**Data set of mean nearest-neighbour distance, density and formation energy for crystals that contain tin**

For 11 crystals that contain tin, the table reports the mean nearest-neighbour distance, density and formation energy. These are calculated values: MACE was used with MACE-MPA-0 throughout. The mean atomic mass depends only on the formula and is listed for reference, not as a calculated result.

```
crystal,structure,mean nearest-neighbour distance (Å),density (g/cm³),formation energy (eV/atom),mean atomic mass (u)
GeSnPb6C6,R3m,2.3156,8.89,1.19,107.61
Ge2Sn4Se3S3,P2/m,2.8823,5.33,-0.33,79.43
HfWSnC,R3m,2.3716,12.81,-0.34,123.26
SnPb4Te5,C2/m,3.2463,7.55,-0.41,158.55
PtSn2,fluorite,2.8405,10.18,-0.47,144.17
InPtSn,Pmmn,2.7989,10.38,-0.50,142.87
SmAuSn,P6_3mc,2.9125,10.36,-0.85,155.35
Mg2CdSnO4,P4/mmm,2.2614,5.53,-1.70,42.97
BaSnSO2,P4/mmm,2.3955,5.73,-1.71,64.02
SnSiO4,P4_122,1.7176,2.59,-2.11,35.13
Y2SiSnO7,Cm,1.8610,4.46,-2.97,39.69
```

SnPb4Te5 has the largest mean nearest-neighbour distance in this set, 3.2463 Å, while SnSiO4 has the smallest, 1.7176 Å. As a general tendency, the mean nearest-neighbour distance is larger where the mean atomic mass is higher. Compare GeSnPb6C6 with BaSnSO2. Although GeSnPb6C6 has the higher mean atomic mass (107.61 u, against 64.02 u for BaSnSO2), its mean nearest-neighbour distance of 2.3156 Å is smaller than the 2.3955 Å of BaSnSO2.